The following table covers 20 films that contain carbon. The mean nearest-neighbour distance, surface energy and density of states near the Fermi level given there were calculated in VASP with PBE.

```
crystal          crystal structure    film  mean nearest-neighbour distance (Å)  surface energy (J/m²)  DOS within 0.2 eV of the Fermi level (states/eV per atom)
AlWCN(11-20)                  P3m1   9.4 Å                                1.932                  1.671                                                      0.293
Zr4Hf2C3N3(100)               C2/m  14.7 Å                                2.229                  3.046                                                      0.302
ZrTaC2(110)                 P4/mmm   4.6 Å                                2.205                  1.641                                                      0.312
Hf5C2N3(100)                  R-3m  11.1 Å                                2.179                  3.381                                                      0.315
HfTi2CN2(010)                 Immm   8.9 Å                                2.118                  1.321                                                      0.322
Ti2CN(11-20)                  R-3m   7.6 Å                                2.061                  3.090                                                      0.350
TaAlSiC(11-20)                 R3m   4.6 Å                                2.179                  1.927                                                      0.359
TaC(110)                 rock salt  14.3 Å                                2.189                  3.237                                                      0.377
Ti3CN2(100)                 P2_1/m  10.5 Å                                2.019                  2.904                                                      0.411
WSiC2(11-20)                   R3m   7.8 Å                                1.897                  1.911                                                      0.414
Si5SnC2(010)                    Cm   5.4 Å                                2.019                  1.194                                                      0.438
Zr4C3N(11-20)                 R-3m   5.0 Å                                2.268                  3.232                                                      0.495
VWCN(11-20)                    R3m   6.1 Å                                1.949                  2.039                                                      0.497
Nb2CS(010)                    Imm2   9.5 Å                                2.278                  2.245                                                      0.599
Hf3CN2(100)                   C2/m   4.9 Å                                2.230                  3.505                                                      0.629
HfTiC2(10-10)                 R-3m   5.5 Å                                2.045                  3.818                                                      0.656
HfWC(11-20)                   P3m1   7.8 Å                                2.115                  2.929                                                      0.706
ZrWC(11-20)                   P3m1   7.9 Å                                2.120                  2.588                                                      0.715
VWC(100)                    Pmn2_1   5.9 Å                                2.001                  3.454                                                      0.902
V2CN(110)                   P4/mmm   4.1 Å                                1.989                  1.176                                                      1.027
```

The density of states near the Fermi level is highest for V2CN(110) and lowest for AlWCN(11-20), at 1.027 states/eV per atom and 0.293 states/eV per atom. Across these crystals, the density of states near the Fermi level and the surface energy vary without any clear relation to each other. Averaged over the 3 crystals that contain vanadium, the density of states near the Fermi level is 0.809 states/eV per atom. For the remaining crystals it is 0.453 states/eV per atom.